Using VASP 6.6.1 with r2SCAN, I obtained change in volume per atom, density of states near the Fermi level and distance to the site's neighbours for 12 point defects in crystals that contain scandium. These are listed in the table.

```
crystal	crystal structure	defect	change in volume (%)	DOS within 0.4 eV of the Fermi level (states/eV per atom)	mean distance to neighbours (Å)
ScN	rock salt	3.7% Hf	-0.1	0.1	2.21
ScTaC2	Pmmn	12.5% B	1.4	0.2	2.32
ThSc3As4	Pm-3m	25% Sn	5.1	0.3	2.89
Sc2SnS4	P4/mmm	6.25% N	-3.6	0.3	2.40
ScB2	P6/mmm	P-doped, cell of 24 atoms	2.5	0.3	1.94
ScAl2	cubic Laves	12.5% Hf	-0.8	0.5	3.14
ScAl	CsCl type	Au-doped, cell of 32 atoms	0.5	0.5	2.92
ScCo3B2	P6/mmm	Mg-doped, cell of 36 atoms	-0.2	0.6	2.85
ScTe	P6_3/mmc	6.25% Y	1.0	0.6	3.03
Sc5Pb3	P6_3/mcm	Bi-doped, cell of 32 atoms	0.0	0.7	3.21
Sc6In2O	Fm-3m	Pb-doped, cell of 36 atoms	0.2	1.1	3.20
Sc9ZrIn2	P4/mmm	11.1% Hf	-1.2	1.2	3.17
```

Of all the crystals, Bi-doped Sc5Pb3 has the largest distance to the site's neighbours, at 3.21 Å, and P-doped ScB2 has the smallest, at 1.94 Å. Crystals with a higher density of states near the Fermi level mostly have a larger distance to the site's neighbours as well. An exception is P-doped ScB2: its density of states near the Fermi level (0.3 states/eV per atom) is higher than that of ScTaC2 with 12.5% B (0.2 states/eV per atom), yet its distance to the site's neighbours (1.94 Å) is smaller than that of ScTaC2 with 12.5% B (2.32 Å).